# Worked example: change in volume per atom and substitution energy of zinc-doped crystals

We start from a table of 13 zinc-doped crystals. For each one it gives the change in volume per atom and substitution energy, as calculated with PET-OMat-S in UPET.

<table>
<tr><th>crystal</th><th>crystal structure</th><th>defect</th><th>change in volume (%)</th><th>substitution energy (eV)</th></tr>
<tr><td>CuPSe</td><td>Pnma</td><td>Zn-doped, cell of 24 atoms</td><td>1.50</td><td>-0.3</td></tr>
<tr><td>Co</td><td>fcc</td><td>Zn-doped, cell of 27 atoms</td><td>0.78</td><td>0.0</td></tr>
<tr><td>MnTe</td><td>NiAs type</td><td>Zn-doped, −3% biaxial strain in the (0001) plane, cell of 36 atoms</td><td>0.58</td><td>0.0</td></tr>
<tr><td>InAg3</td><td>Cmmm</td><td>Zn-doped, +0.5% biaxial strain in the (110) plane, cell of 32 atoms</td><td>-0.18</td><td>0.1</td></tr>
<tr><td>GaP</td><td>wurtzite</td><td>Zn-doped, +0.75% biaxial strain in the (0001) plane, cell of 36 atoms</td><td>0.00</td><td>0.5</td></tr>
<tr><td>Al3Sb2P</td><td>Imm2</td><td>Zn-doped, cell of 30 atoms</td><td>0.01</td><td>0.5</td></tr>
<tr><td>Al2CoCu</td><td>P4/mmm</td><td>Zn-doped, cell of 32 atoms</td><td>0.03</td><td>0.7</td></tr>
<tr><td>VMn2Al</td><td>Heusler</td><td>Zn-doped, cell of 32 atoms</td><td>0.18</td><td>1.2</td></tr>
<tr><td>Al4Co2NiIr</td><td>P4/mmm</td><td>Zn-doped, cell of 32 atoms</td><td>1.33</td><td>1.5</td></tr>
<tr><td>VCoSi</td><td>half-Heusler</td><td>Zn-doped, cell of 24 atoms</td><td>0.78</td><td>2.4</td></tr>
<tr><td>YAlInN3</td><td>P3m1</td><td>Zn-doped, cell of 54 atoms</td><td>0.68</td><td>2.6</td></tr>
<tr><td>ZrHfAl4C5</td><td>R3m</td><td>Zn-doped, cell of 33 atoms</td><td>0.56</td><td>2.7</td></tr>
<tr><td>NbAlO4</td><td>Pbcn</td><td>Zn-doped, cell of 48 atoms</td><td>1.40</td><td>5.5</td></tr>
</table>

In this table, the change in volume per atom and the substitution energy show no clear relation. In this set, no crystal has a change in volume per atom above that of Zn-doped CuPSe (1.50 %), and none has one below that of Zn-doped InAg3 (-0.18 %). The defect energies assume that atoms are exchanged with the pure elements, and the defects carry no charge.